**Calculated elastic constant C12, minimum optical phonon frequency, elastic constant C13 and formation energy of crystals that contain silver**

The following table gives 17 crystals that contain silver together with their elastic constant C12, minimum optical phonon frequency, elastic constant C13 and formation energy, as obtained from SevenNet-0 calculations run in SevenNet 0.13.0.

| crystal | C12 (GPa) | min. optical phonon at Γ (cm⁻¹) | C13 (GPa) | formation energy (eV/atom) |
|---|---|---|---|---|
| NiAg (P4/mmm) | 53.6 | 132.74 | 104.10 | 0.260 |
| Co2NiAg (P4mm) | 86.8 | 94.77 | 130.26 | 0.190 |
| YAgSeO (R3m) | 64.6 | 86.18 | 53.34 | -1.632 |
| Zn2InAgS4 (I-42m) | 50.3 | 64.18 | 51.54 | -0.605 |
| In2Ni3Ag (I4mm) | 81.7 | 57.48 | 99.83 | 0.018 |
| Ag5Au4 (I4/mmm) | 96.2 | 55.47 | 100.91 | -0.049 |
| Co2CuAg (P-6m2) | 156.0 | 52.96 | 69.04 | 0.328 |
| Ni2CuAg3Sn2 (P-4m2) | 92.5 | 49.35 | 94.05 | 0.013 |
| Mg2CuAgAs2 (P-4m2) | 69.8 | 49.16 | 59.70 | -0.298 |
| NiAg2Pt (P3m1) | 159.1 | 39.89 | 90.29 | 0.096 |
| InAg2Au (P3m1) | 63.7 | 37.92 | 73.48 | -0.001 |
| Ag5Hg4 (I4/mmm) | 63.7 | 31.18 | 56.65 | 0.058 |
| Ag2BiSb (P-6m2) | 89.0 | 27.60 | 60.68 | 0.107 |
| Al4AgPtRu2 (R-3m) | 151.2 | 22.92 | 141.47 | -0.616 |
| Al5CuAg (P-6m2) | 70.0 | 21.95 | 76.82 | -0.046 |
| AgAu5Sn6 (P-3m1) | 65.2 | 18.95 | 60.76 | -0.167 |
| AgHg2N (P4/mmm) | 79.0 | -226.12 | 18.17 | 0.880 |

The elastic constant C12 and the formation energy seem to vary independently in this set of crystals, with no clear pattern linking them. Although the elastic constant C12 is almost equal for YAgSeO (64.6 GPa) and Ag5Hg4 (63.7 GPa), their formation energy differs clearly, -1.632 eV/atom against 0.058 eV/atom. The phonon frequencies in the table include negative values. By convention these represent imaginary frequencies, which indicate that this form of the structure is not stable.